### Calculated elastic constant C44, formation energy and elastic constant C12 for a set of crystals of three elements

For 9 crystals of three elements, the elastic constant C44, formation energy and elastic constant C12 given below were computed with CP2K at the revPBE+D3(BJ) level.

\begin{tabular}{lrrrr}
\hline
crystal & structure & C44 (GPa) & formation energy (eV/atom) & C12 (GPa) \\
\hline
As2Te2S & R3m & 63.25 & -0.07 & 126.8 \\
Al2AsP & R3m & 40.50 & -0.45 & 53.8 \\
Al3As2P & P3m1 & 39.54 & -0.44 & 52.0 \\
In2SbP & R3m & 20.02 & -0.04 & 36.1 \\
Cd5TeSe4 & I-4m2 & 16.85 & -0.46 & 32.6 \\
CsPbBr3 & cubic perovskite & 5.18 & -1.54 & 5.7 \\
TlPbBr3 & cubic perovskite & 3.21 & -1.08 & 5.5 \\
RbPbBr3 & cubic perovskite & 4.29 & -1.48 & 5.2 \\
KPbBr3 & cubic perovskite & 3.74 & -1.42 & 5.1 \\
\hline
\end{tabular}

The highest elastic constant C44 in the table, 63.25 GPa, belongs to As2Te2S, and the lowest, 3.21 GPa, to TlPbBr3. A higher elastic constant C12 is, for the most part, accompanied by a higher elastic constant C44. A counterexample is given by TlPbBr3 and RbPbBr3. With an elastic constant C12 of 5.5 GPa, TlPbBr3 exceeds RbPbBr3 (5.2 GPa) in this respect, but its elastic constant C44, 3.21 GPa, is lower than the 4.29 GPa found for RbPbBr3. Separating the 3 crystals that contain arsenic from the rest gives mean elastic constant C44 values of 47.76 GPa and 8.88 GPa, respectively.